For 14 crystals that contain zirconium, the elastic constant C12, elastic constant C13 and mean nearest-neighbour distance given here were calculated with PET-OMat-S, using UPET 0.3.1.

```
crystal     structure  C12 (GPa)  C13 (GPa)  mean nearest-neighbour distance (Å)
Zr2Hf2VN5        R-3m        146     164.01                               2.2268
ZrAl8          I4/mmm         66      51.92                               2.8322
ZrTiCrC         P-6m2         92      59.14                               2.3484
LiZrSiP        P4/nmm         48      48.74                               2.5636
Zr2PN            R-3m        110     117.50                               2.4107
ZrPtRuSi2       I-4m2        158     112.04                               2.4958
ZrPd7As2       I4/mmm        112     124.79                               2.6176
BaZrAl2O6      P4/mmm        160     107.21                               2.0165
CsZr2P2        I4/mmm         57       2.13                               2.8986
ZrAl2Cu        P4/nmm         80      70.15                               2.7319
Zr3SiC4        P6_3mc        173      95.23                               2.0041
Zr2FeRuSe2        R3m         71      66.90                               2.5450
ZrFe6Ge4         R-3m         83      66.48                               2.5014
ZrHf2CN2       I4/mmm        172     109.93                               2.2785
```

At the upper end of the mean nearest-neighbour distance values stands CsZr2P2, with 2.8986 Å. At the lower end stands Zr3SiC4, with 2.0041 Å. For most pairs of crystals in the table, the one with the higher elastic constant C12 has the smaller mean nearest-neighbour distance. One departure from this pattern concerns ZrPd7As2 and ZrFe6Ge4. The elastic constant C12 of ZrPd7As2 is higher (112 GPa against 83 GPa), while its mean nearest-neighbour distance is larger (2.6176 Å against 2.5014 Å). The calculations do not show that every one of these crystals can be produced, and a number of them are purely hypothetical.